For 20 crystals with the rock-salt structure, the table gives the lattice parameter a, minimum direct gap and elastic constant C11, as calculated with r2SCAN in the unnamed code. No calculation is needed for the mean atomic mass, which follows from the formula.

| crystal | a (Å) | mean atomic mass (u) | minimum direct gap (eV) | C11 (GPa) |
|---|---|---|---|---|
| AgBr | 5.78 | 93.89 | 3.2 | 66.3 |
| LaN | 5.31 | 76.46 | 0.2 | 221.9 |
| GaN | 4.22 | 41.87 | 3.4 | 369.0 |
| TlCl | 6.44 | 119.91 | 2.7 | 47.8 |
| TlI | 7.05 | 165.64 | 2.5 | 39.9 |
| RbF | 5.64 | 52.23 | 6.5 | 64.6 |
| KCl | 6.29 | 37.27 | 5.8 | 45.9 |
| ZnO | 4.27 | 40.69 | 3.0 | 261.9 |
| CsF | 6.01 | 75.95 | 6.2 | 50.9 |
| MgS | 5.20 | 28.18 | 4.6 | 151.5 |
| MgO | 4.20 | 20.15 | 5.7 | 311.1 |
| MgTe | 5.95 | 75.95 | 2.9 | 94.9 |
| GeTe | 5.97 | 100.11 | 0.2 | 159.9 |
| BaS | 6.43 | 84.70 | 2.7 | 98.5 |
| TlBr | 6.68 | 142.14 | 2.5 | 44.1 |
| PbTe | 6.54 | 167.40 | 1.1 | 114.1 |
| MgSe | 5.47 | 51.64 | 3.4 | 124.8 |
| CdS | 5.45 | 72.23 | 2.4 | 137.0 |
| ScN | 4.50 | 29.48 | 1.3 | 417.0 |
| BaSe | 6.65 | 108.15 | 2.6 | 88.1 |

Crystals with a higher elastic constant C11 mostly have a smaller lattice parameter a. An exception: the elastic constant C11 of PbTe is higher than that of RbF (114.1 GPa against 64.6 GPa), but its lattice parameter a is larger (6.54 Å against 5.64 Å). The highest elastic constant C11 belongs to ScN, at 417.0 GPa. The lowest belongs to TlI, at 39.9 GPa. In the series MgO 311.1 GPa, MgS 151.5 GPa, MgSe 124.8 GPa, MgTe 94.9 GPa, one element moves down its group, and the elastic constant C11 falls at each step.